### Table of calculated gap between filled and empty levels, substitution energy and distance to the site's neighbours: silver-doped crystals

This table gives calculated values, not measured ones: the gap between filled and empty levels, substitution energy and distance to the site's neighbours of 8 silver-doped crystals, obtained with r2SCAN+D3(BJ)-ATM in the unnamed plane-wave code.

| crystal | crystal structure | defect | gap between filled and empty levels (eV) | substitution energy (eV) | mean distance to neighbours (Å) |
|---|---|---|---|---|---|
| CdSe | rock salt | Ag-doped, cell of 32 atoms | 0.00 | 1.52 | 2.841 |
| LiCl | rock salt | Ag-doped, cell of 54 atoms | 5.19 | 3.20 | 2.672 |
| MgSiP2 | I-42d | Ag-doped, cell of 40 atoms | 0.00 | 2.28 | 2.499 |
| ZnS | zinc blende | Ag-doped, cell of 54 atoms | 0.00 | 2.73 | 2.459 |
| CuBC4N4 | P-43m | Ag-doped, cell of 40 atoms | 3.44 | 1.06 | 2.204 |
| Ge2SnO6 | C2 | Ag-doped, cell of 36 atoms | 0.89 | 7.86 | 2.011 |
| Ta2O5 | C2/c | Ag-doped, cell of 28 atoms | 0.70 | 13.79 | 2.006 |
| ScVO4 | I4_1/a | Ag-doped, cell of 24 atoms | 1.09 | 11.95 | 1.963 |

A larger distance to the site's neighbours tends to go with a lower substitution energy in this table. Counter to this tendency, the substitution energy of Ag-doped LiCl (3.20 eV) is higher than that of Ag-doped CuBC4N4 (1.06 eV), even though the distance to the site's neighbours of Ag-doped LiCl is larger (2.672 Å vs 2.204 Å). The substitution energy ranges from 1.06 eV for Ag-doped CuBC4N4 to 13.79 eV for Ag-doped Ta2O5.